Table of formation energy, density and minimum direct gap: crystals of three elements

This memo covers 9 crystals of three elements. Their formation energy, density and minimum direct gap were calculated with GPAW using LDA, and the results are tabulated below. The mean atomic mass is not a calculated result: it follows directly from the chemical formula.

| crystal | formation energy (eV/atom) | mean atomic mass (u) | density (g/cm³) | minimum direct gap (eV) |
|---|---|---|---|---|
| MgZn2Te3 (P3m1) | -0.53 | 89.6 | 5.2 | 1.4 |
| BaMg2P2 (P-3m1) | -0.98 | 49.6 | 3.4 | 1.6 |
| GaBP2 (P-6m2) | 0.58 | 35.6 | 3.0 | 0.8 |
| SrCN2 (R-3m) | -1.01 | 31.9 | 3.3 | 4.1 |
| AlInAs2 (P3m1) | -0.31 | 72.9 | 4.9 | 0.6 |
| Ga4As3P (I-42m) | -0.33 | 66.8 | 5.1 | 0.8 |
| Li2NiH4 (I4/mmm) | -0.36 | 10.9 | 2.4 | 0.8 |
| TiSiO4 (F-43m) | -3.10 | 23.3 | 1.9 | 4.4 |
| Na3HI2 (P4/mmm) | -1.00 | 54.0 | 3.0 | 3.7 |

At the top of the range for formation energy is GaBP2, with 0.58 eV/atom. At the bottom is TiSiO4, with -3.10 eV/atom. The data suggest that the minimum direct gap is generally smaller for crystals with a higher formation energy. Compare GaBP2 with AlInAs2: formation energy 0.58 eV/atom against -0.31 eV/atom, minimum direct gap 0.8 eV against 0.6 eV. Here the higher formation energy comes with a larger minimum direct gap, contrary to the tendency.